Table of elastic constant C44, elastic constant C11 and elastic constant C33 for crystals that contain gallium

The elastic constant C44, elastic constant C11 and elastic constant C33 shown for these 7 crystals that contain gallium come from PBE calculations run in the unnamed plane-wave code.

```
crystal             C44 (GPa)  C11 (GPa)  C33 (GPa)
Al2Ga3InN6 (P-4m2)        129     326.18     240.34
Ga5As2P3 (R3m)             42     139.71     149.15
GaInS3 (P6_3/mmc)          35     101.67     126.61
Ti6GaPb (P-6m2)            34     136.95     211.96
AlGa2SbAs2 (P3m1)          31      99.99     116.58
AlGaSbAs (R3m)             30     106.16     112.87
AlGa2Sb2As (P3m1)          28      94.56     104.99
```

Al2Ga3InN6 has the highest elastic constant C44 in the table (129 GPa). The lowest belongs to AlGa2Sb2As (28 GPa). A higher elastic constant C44 mostly goes with a higher elastic constant C33. Compared with Ti6GaPb, Ga5As2P3 has the higher elastic constant C44 (42 GPa against 34 GPa) and still the lower elastic constant C33 (149.15 GPa against 211.96 GPa). Averaged over the 4 crystals that contain arsenic, the elastic constant C44 is 33 GPa, against 66 GPa for the rest.